Crystals of space group P6_3/mmc: volume per atom and density

This table holds calculated volume per atom and density for 15 crystals of space group P6_3/mmc. The method was PBE, run in VASP 6.6.1. Unlike the other values, the mean atomic mass is simply worked out from the formula.

```
crystal  mean atomic mass (u)  volume per atom (Å³)  density (g/cm³)
Hf3Ge                     152                 31.17              8.1
CaSe                       60                 32.39              3.1
Pt2Ru                     164                 14.99             18.1
HfBO                       68                 17.18              6.6
SrAlO                      44                 19.45              3.7
PN                         22                 17.41              2.1
Mg3Re                      65                 18.00              6.0
Rh2Ir                     133                 14.25             15.5
Ta2Ru                     154                 16.84             15.2
RbMgH2                     28                 19.44              2.4
CaGaI3                     98                 37.90              4.3
GaH3                       18                 11.46              2.6
InTe3                     124                 30.16              6.8
RuSnC2                     61                 12.61              8.0
Ru3Mo2                     99                 14.60             11.3
```

On the whole, a crystal with a higher density also has a higher mean atomic mass. This is a tendency, not a law. Compare RuSnC2 and CaGaI3. RuSnC2 has the higher density, 8.0 g/cm³ against 4.3 g/cm³. But its mean atomic mass, 61 u, is lower than the 98 u of CaGaI3. The atoms of CaGaI3 are heavier than those of RuSnC2. Even so, CaGaI3 is less dense. Its volume per atom is 37.90 Å³, compared with 12.61 Å³. Since density is mean atomic mass over volume per atom, the larger volume explains it fully. Pt2Ru has the highest density in the table, at 18.1 g/cm³. PN has the lowest density, at 2.1 g/cm³. The mean density is 13.2 g/cm³ for the 4 crystals that contain ruthenium, and 5.6 g/cm³ for the rest. A near match in density (8.1 g/cm³ for Hf3Ge, 8.0 g/cm³ for RuSnC2) does not mean a near match in mean atomic mass. Here it is 152 u against 61 u.